### Calculated band gap and surface energy of films with (11-20) faces

All band gap and surface energy values in the following table come from PBEsol calculations in Quantum ESPRESSO. The table covers 11 films with (11-20) faces.

| crystal | crystal structure | film | band gap (eV) | surface energy (J/m²) |
|---|---|---|---|---|
| TiMoC(11-20) | P3m1 | 7.5 Å | 0.0 | 3.30 |
| Co2RhRu2(11-20) | R3m | 7.8 Å | 0.0 | 2.91 |
| TiNb3CN3(11-20) | R3m | 6.2 Å | 0.0 | 2.79 |
| ScGaN2(11-20) | R-3m | 4.7 Å | 0.2 | 2.55 |
| AlN(11-20) | P6_3/mmc | 9.9 Å | 2.1 | 2.12 |
| AlAuO2(11-20) | R-3m | 5.8 Å | 0.8 | 1.33 |
| YSc2(11-20) | R-3m | 5.0 Å | 0.0 | 1.25 |
| In2CS(11-20) | R3m | 7.6 Å | 0.6 | 0.87 |
| MgZnNF(11-20) | P-6m2 | 3.5 Å | 2.4 | 0.47 |
| CdHg4Te4Se(11-20) | R3m | 6.8 Å | 0.8 | 0.20 |
| ZnSnTe3(11-20) | R3m | 4.2 Å | 0.9 | 0.15 |

Of all entries, TiMoC(11-20) has the highest surface energy, at 3.30 J/m², and ZnSnTe3(11-20) the lowest, at 0.15 J/m². A higher surface energy tends to come with a smaller band gap here, although the pattern is not strict. Compare AlN(11-20) with In2CS(11-20): with surface energy values of 2.12 J/m² and 0.87 J/m², the surface energy of AlN(11-20) is higher. Its band gap, however, is larger, at 2.1 eV against 0.6 eV.